# Films with (110) faces, with electron affinity and band gap

Given below are electron affinity and band gap of 10 films with (110) faces, as calculated with HSE06@PBE using GPAW 26.7.0. The geometries used here come from an earlier relaxation with LDA.

```
crystal        crystal structure                     film  electron affinity (eV)  band gap (eV)
RbBr(110)              CsCl type                   22.4 Å                   1.052            5.0
LiSi2N3(110)              Cmc2_1                    9.1 Å                   1.420            5.0
PbSe(110)              rock salt                   13.1 Å                   3.666            1.1
KNaH2(110)                     –   10 Å, K at the surface                   0.679            3.8
CdTe(110)            zinc blende                    9.1 Å                   3.419            2.2
ZrSnS4(110)                 Imma                   10.2 Å                   4.719            2.0
AlN(110)             zinc blende                    9.2 Å                   2.583            4.0
RbKNa2H4(110)                  –  10 Å, Rb at the surface                   0.601            3.2
In3AsP2(110)                   –  12 Å, As at the surface                   3.650            1.6
CsCl(110)              CsCl type                   14.0 Å                   0.715            5.7
```

The largest electron affinity is found for ZrSnS4(110) (4.719 eV), the smallest for RbKNa2H4(110) (0.601 eV). A larger electron affinity mostly goes with a smaller band gap here. The trend is not followed by LiSi2N3(110) and RbKNa2H4(110). The electron affinity of LiSi2N3(110) is larger (1.420 eV, against 0.601 eV for RbKNa2H4(110)), while the band gap of LiSi2N3(110), at 5.0 eV, is larger than the 3.2 eV of RbKNa2H4(110).